Sheets that contain arsenic compared by layer spacing, energy above the bulk and mean nearest-neighbour distance

The table lists the layer spacing, energy above the bulk and mean nearest-neighbour distance of 14 sheets that contain arsenic, calculated with PBE+D3(BJ) in the unnamed code.

```
crystal           form  layer spacing (Å)  energy above the bulk (J/m²)  mean nearest-neighbour distance (Å)
As2Te3        4 layers             7.0020                           0.6                               2.7446
ZnCuAsBr      2 layers             7.0098                           0.3                               2.4203
TiAsCl        3 layers             5.9426                           0.5                               2.5029
As4P3I3       4 layers             7.1516                           0.4                               2.4632
GeAsSe        2 layers             5.8190                           0.4                               2.4104
TaAsCl        3 layers             6.9540                           0.6                               2.5842
As2Se3        2 layers             6.6152                           0.5                               2.5304
Sb4As3Br3     2 layers             9.4561                           0.4                               2.8063
CaAsTe3       2 layers             7.2307                           0.3                               2.6909
TaAsBr        2 layers             6.3194                           0.7                               2.6056
As2O3         2 layers             6.4649                           0.3                               1.8118
In2Bi2As3Br3  3 layers             9.8722                           0.5                               2.7443
Hg2AsI        2 layers             7.6539                           0.3                               2.6925
SiGe5AsP5     3 layers             6.1748                           0.5                               2.3458
```

In most pairs of crystals, the one with the larger layer spacing also has the larger mean nearest-neighbour distance. Compare ZnCuAsBr with TaAsBr: ZnCuAsBr has the larger layer spacing (7.0098 Å versus 6.3194 Å) but the smaller mean nearest-neighbour distance (2.4203 Å versus 2.6056 Å). As4P3I3 and TaAsCl form one more exception. As4P3I3 has the larger layer spacing, 7.1516 Å against 6.9540 Å, but the mean nearest-neighbour distance of As4P3I3, at 2.4632 Å, is smaller than the 2.5842 Å we find for TaAsCl. The 4 crystals that contain bromine have a mean layer spacing of 8.1644 Å, the others one of 6.7009 Å.